### Computed minimum optical phonon frequency and bulk modulus for crystals of space group I4mm that contain silicon

Listed here are minimum optical phonon frequency and bulk modulus for 17 crystals of space group I4mm that contain silicon. The values were obtained from calculations with MACE-MPA-0 in MACE 0.3.16.

```
crystal    min. optical phonon at Γ (cm⁻¹)  bulk modulus (GPa)
CoNiIrSi6                               92              175.77
TaVWSi6                                 96              225.84
WSiGe                                  151              213.58
CoPtRuSi6                               78              155.63
NbW4Si9Ge                               64              266.82
NiPt3Si4                                67              195.12
ScNiPtSi2                              113              136.04
GdCo2SiGe                              109              129.03
Ni4SiGe3                                64              141.40
Pt4SiGe3                                44              159.10
HfWSi                                   82              173.85
VCoRuSi6                               126              148.59
LuNiPtSi2                               85              149.36
LuCo2SiGe                               97              141.01
Ta2VSiC2                                69              235.86
Pd4SiGe3                                32              111.63
CeCo2SiGe                              114              119.65
```

At the top of the range in minimum optical phonon frequency stands WSiGe with 151 cm⁻¹. At the bottom stands Pd4SiGe3 with 32 cm⁻¹. Across the table, the bulk modulus shows no clear dependence on the minimum optical phonon frequency.

No monotonic trend in minimum optical phonon frequency is found down the group in the series Ni4SiGe3 64 cm⁻¹, Pd4SiGe3 32 cm⁻¹, Pt4SiGe3 44 cm⁻¹, in which only one element is varied. For TaVWSi6 and LuCo2SiGe, the values of minimum optical phonon frequency lie close together (96 cm⁻¹, 97 cm⁻¹), whereas those of bulk modulus do not (225.84 GPa, 141.01 GPa).